# Films with (100) faces, computed surface energy and density of states near the Fermi level

Below are the surface energy and density of states near the Fermi level of 14 films with (100) faces, each obtained from a PBEsol calculation in the unnamed code.

```
crystal	crystal structure	film	surface energy (J/m²)	DOS within 0.2 eV of the Fermi level (states/eV per atom)
Nb5V2(100)	C2/m	13.9 Å	2.46	1.31
TiW2(100)	Fmmm	6.3 Å	3.47	1.28
Ta8Pd(100)	I4/mmm	19.3 Å	3.38	0.93
YRu2Si2(100)	I4/mmm	4.1 Å	2.42	0.90
CoCu4(100)	C2/m	14.6 Å	2.09	0.79
Mn2PtRuP2(100)	Pmn2_1	7.3 Å	1.72	0.70
Zn3Ru(100)	I4/mmm	9.3 Å	1.94	0.69
NbAl3(100)	I4/mmm	5.8 Å	2.20	0.68
CoCuGe2(100)	Pmn2_1	8.7 Å	1.58	0.59
In(100)	I4/mmm	13.4 Å	0.51	0.49
InNiPdSb(100)	Pmn2_1	7.3 Å	1.18	0.44
Zr2SiGe(100)	Pmn2_1	5.7 Å	1.87	0.41
Ti2BC(100)	P2_1/m	8.7 Å	1.87	0.35
Sr2FeClO3(100)	P4/nmm	9.7 Å	0.82	0.22
```

In most cases, the density of states near the Fermi level is higher where the surface energy is higher. Ti2BC(100) has a higher surface energy than In(100) (1.87 J/m² against 0.51 J/m²). Its density of states near the Fermi level is nevertheless lower: 0.35 states/eV per atom against 0.49 states/eV per atom. Zr2SiGe(100) compared with CoCuGe2(100) is an exception too. Although the surface energy of Zr2SiGe(100) is higher (1.87 J/m² against 1.58 J/m²), its density of states near the Fermi level is lower: 0.41 states/eV per atom against 0.59 states/eV per atom. Sr2FeClO3(100) sits at the bottom in density of states near the Fermi level with 0.22 states/eV per atom. Nb5V2(100) sits at the top with 1.31 states/eV per atom.